### Films that contain indium: calculated surface energy and mean nearest-neighbour distance

The table below lists the surface energy and mean nearest-neighbour distance of 9 films that contain indium, calculated with PET-MAD-S 1.6 in UPET 0.3.1.

```
crystal          crystal structure    film  surface energy (J/m²)  mean nearest-neighbour distance (Å)
In5As4N(11-20)                 R3m   4.2 Å                    0.4                               2.4380
InC(0001)                 P6_3/mmc  12.5 Å                    0.5                               2.2257
In3AsP2(11-20)                P3m1   4.3 Å                    0.5                               2.5120
GaInTe2(11-20)                R-3m   6.3 Å                    0.3                               2.8233
In2S3(10-11)                  R-3c   5.5 Å                    0.4                               2.4549
Al2InN3(11-20)                P3m1   6.5 Å                    1.8                               1.8662
GaInN2(010)                     Cm   5.0 Å                    1.6                               1.9417
Li2InSbSe4(100)              I-4m2   8.4 Å                    0.3                               2.6358
In2SbP(11-20)                 P3m1   6.6 Å                    0.5                               2.6034
```

In general, a higher surface energy is accompanied by a smaller mean nearest-neighbour distance. Not all crystals follow this pattern. The surface energy is higher for In2SbP(11-20) (0.5 J/m²) than for In5As4N(11-20) (0.4 J/m²), whereas the mean nearest-neighbour distance of In2SbP(11-20) (2.6034 Å) is larger than that of In5As4N(11-20) (2.4380 Å). The mean nearest-neighbour distance ranges from 1.8662 Å for Al2InN3(11-20) to 2.8233 Å for GaInTe2(11-20).